For 9 crystals of space group P-3m1, the density of states near the Fermi level and mean nearest-neighbour distance were calculated in VASP 6.6.1 with PBEsol, and the table collects the results. Unlike the other columns, the mean atomic mass was fixed by the formula alone.

| crystal | DOS within 0.2 eV of the Fermi level (states/eV per atom) | mean atomic mass (u) | mean nearest-neighbour distance (Å) |
|---|---|---|---|
| Na2PtGeO4 | 0.5 | 47 | 2.11 |
| HfTaAlC | 0.3 | 100 | 2.37 |
| Co3Ni2 | 1.1 | 59 | 2.43 |
| TiAl2Co3 | 0.6 | 46 | 2.47 |
| V3WAs4 | 0.5 | 80 | 2.48 |
| MgAl2Si2 | 0.2 | 27 | 2.56 |
| CuAu3Sn4 | 0.4 | 141 | 2.71 |
| MgAl2 | 0.4 | 26 | 2.86 |
| InTl2Bi3 | 0.5 | 192 | 3.20 |

At the top of the range in mean nearest-neighbour distance stood InTl2Bi3 with 3.20 Å, and at the bottom Na2PtGeO4 with 2.11 Å. The values showed no evident connection between mean nearest-neighbour distance and density of states near the Fermi level. Co3Ni2 and TiAl2Co3 had nearly the same mean nearest-neighbour distance, 2.43 Å and 2.47 Å, but clearly different density of states near the Fermi level: 1.1 states/eV per atom against 0.6 states/eV per atom.